**Minimum direct gaps in a set of crystals that contain rubidium**

The table covers 13 crystals that contain rubidium. Its columns give the minimum direct gaps, computed with HSE06 in VASP 6.6.1. Before these calculations, each crystal structure had been relaxed with r2SCAN. The mean atomic mass is not a calculated result. It follows directly from the formula.

\begin{tabular}{lrr}
\hline
crystal & minimum direct gap (eV) & mean atomic mass (u) \\
\hline
Rb2CdSeSO6 (R-3m) & 5.133 & 44.6 \\
Rb2TiCu2S4 (P4\_2/mcm) & 3.026 & 52.7 \\
Rb2Cu2TeSe (P4mm) & 1.427 & 84.1 \\
RbTaO3 (cubic perovskite) & 3.828 & 62.9 \\
Rb3AuGe4 (Pmmn) & 1.566 & 93.0 \\
RbMgCl3 (P6\_3/mmc) & 6.462 & 43.2 \\
Rb5Sr2Bi3 (I4/mmm) & 0.299 & 123.0 \\
Rb2PbSeSO6 (R-3m) & 4.572 & 53.2 \\
Rb4TeS (R-3m) & 2.669 & 83.6 \\
CsRb2ScF6 (I4/m) & 8.332 & 46.3 \\
Rb2Mg2SbP (P4mm) & 1.767 & 62.0 \\
Rb2InCuF6 (Fm-3m) & 1.605 & 46.3 \\
Rb2TaNbO6 (Fm-3m) & 2.974 & 54.1 \\
\hline
\end{tabular}

The minimum direct gap ranges from 0.299 eV for Rb5Sr2Bi3 to 8.332 eV for CsRb2ScF6. On the whole, a crystal with a larger minimum direct gap has a lower mean atomic mass. This is a tendency, not a law. RbTaO3 is an exception. Its minimum direct gap is larger than that of Rb2InCuF6 (3.828 eV against 1.605 eV). Yet its mean atomic mass is higher: 62.9 u against 46.3 u.